**Results for films that contain palladium, work function and mean nearest-neighbour distance**

Below are work function and mean nearest-neighbour distance for 12 films that contain palladium. Every value comes from PBEsol calculations done in the unnamed plane-wave code.

```
crystal,crystal structure,film,work function (eV),mean nearest-neighbour distance (Å)
AuPd(110),P4/mmm,10.0 Å,5.461,2.788
PdSe2(001),Pa-3,15.8 Å,4.886,2.465
Fe2Ni3PdB3(010),–,"8 Å, Pd at the surface",4.532,2.025
Ni4Pd(10-11),R-3m,6.6 Å,4.912,2.394
Mn4Fe9Pd2(001),–,"13 Å, Pd at the surface",4.656,2.414
NiPdGe(100),Pmn2_1,3.9 Å,4.816,2.419
Cu9Au5Pd6(111),–,"11 Å, Pd at the surface",5.242,2.606
Pd3P(010),–,"7 Å, Pd at the surface",4.808,2.283
Ti2Pd(101),I4/mmm,5.9 Å,3.622,2.658
Ti3Pd2Bi(101),–,"12 Å, Bi at the surface",4.357,2.705
Cu3Pd(311),Cu3Au type,4.4 Å,4.822,2.453
CoNiPd2(110),Pmm2,4.3 Å,5.142,2.439
```

Knowing the mean nearest-neighbour distance of a crystal here says little about its work function.